## Computed density of states near the Fermi level and work function across films with (11-20) faces that contain nitrogen

Each of the 6 films with (11-20) faces that contain nitrogen in the table was calculated with rev-vdW-DF2 in CP2K, and the rows give the resulting density of states near the Fermi level and work function. Lattice and atomic positions were taken from an earlier relaxation carried out with PBEsol.

```
crystal         crystal structure    film  DOS within 0.2 eV of the Fermi level (states/eV per atom)  work function (eV)
Re3N(11-20)                 P-6m2   7.0 Å                                                       0.77                 5.1
TaN(11-20)                WC type  10.2 Å                                                       0.42                 4.7
TaNbN(11-20)                 P3m1   7.7 Å                                                       0.62                 3.9
HfTaCN(11-20)                 R3m   9.5 Å                                                       0.31                 3.8
Ti3AlN4(11-20)               P3m1   6.4 Å                                                       0.40                 3.6
ZrHfCN(11-20)                 R3m   8.1 Å                                                       0.27                 3.5
```

In most pairs of crystals, the one with the larger work function also has the higher density of states near the Fermi level. Compare TaN(11-20) with TaNbN(11-20): although TaN(11-20) has the larger work function, 4.7 eV as opposed to 3.9 eV, its density of states near the Fermi level (0.42 states/eV per atom) is lower than that of TaNbN(11-20) (0.62 states/eV per atom).